The table collects the calculated band gap, ionisation energy and electron affinity of 10 films that contain oxygen, obtained with LDA as implemented in GPAW. Prior to these calculations, the structures were relaxed with PBE.

```
crystal,crystal structure,film,band gap (eV),ionisation energy (eV),electron affinity (eV)
Ta2O5(010),Pmmn,19.7 Å,0.9,5.958,5.052
Si2P2O(010),Cmc2_1,9.5 Å,1.0,5.222,4.189
VAlO4(100),I-4m2,7.4 Å,1.3,8.335,7.038
MgZnO2(11-20),R3m,6.5 Å,2.0,6.022,4.072
GeO2(0001),P3_221,7.7 Å,2.5,8.516,6.008
AlGaO3(10-11),R-3,8.1 Å,2.5,7.557,5.011
SiGeO4(100),P-42_1m,8.7 Å,2.7,8.485,5.814
Si2N2O(010),Cmc2_1,8.3 Å,3.0,6.626,3.625
MgGeO3(0001),R-3,4.6 Å,3.2,5.428,2.216
SiO2(110),rutile,9.0 Å,3.5,8.059,4.595
```

The electron affinity is largest for VAlO4(100) (7.038 eV) and smallest for MgGeO3(0001) (2.216 eV). A broad positive relation between ionisation energy and electron affinity is seen: the crystals with a higher ionisation energy mostly show a larger electron affinity. The tendency does not hold for Si2N2O(010) and Ta2O5(010). With an ionisation energy of 6.626 eV, Si2N2O(010) exceeds Ta2O5(010) (5.958 eV), but its electron affinity, 3.625 eV, is smaller than that of Ta2O5(010), 5.052 eV.